Scope: 6 crystals of space group P1 that contain tellurium. Quantities: mean nearest-neighbour distance, formation energy and lattice parameter b. All were calculated with PBEsol in the unnamed plane-wave code.

```
crystal       mean nearest-neighbour distance (Å)  formation energy (eV/atom)   b (Å)
AlAgSiTeSe3                                  2.40                       −0.42  5.8482
ZnBe2Cd3Te6                                  2.54                       −0.35  7.4831
ZnCu2GeTeSe3                                 2.41                       −0.28  5.6665
Zn2CdHg3Te6                                  2.69                       −0.26  7.7716
Zn2HgTe3                                     2.66                       −0.20  7.6092
BeCu2GeTe3Se                                 2.37                       −0.18  5.7852
```

In most cases, a larger lattice parameter b goes with a larger mean nearest-neighbour distance. An exception: AlAgSiTeSe3 has a larger lattice parameter b than ZnCu2GeTeSe3 (5.8482 Å, 5.6665 Å), but a smaller mean nearest-neighbour distance (2.40 Å, 2.41 Å). For crystals that contain selenium (3 of them), the average lattice parameter b is 5.7666 Å. For the others it is 7.6213 Å. Zn2CdHg3Te6 has the largest lattice parameter b in the table, at 7.7716 Å. ZnCu2GeTeSe3 has the smallest, at 5.6665 Å.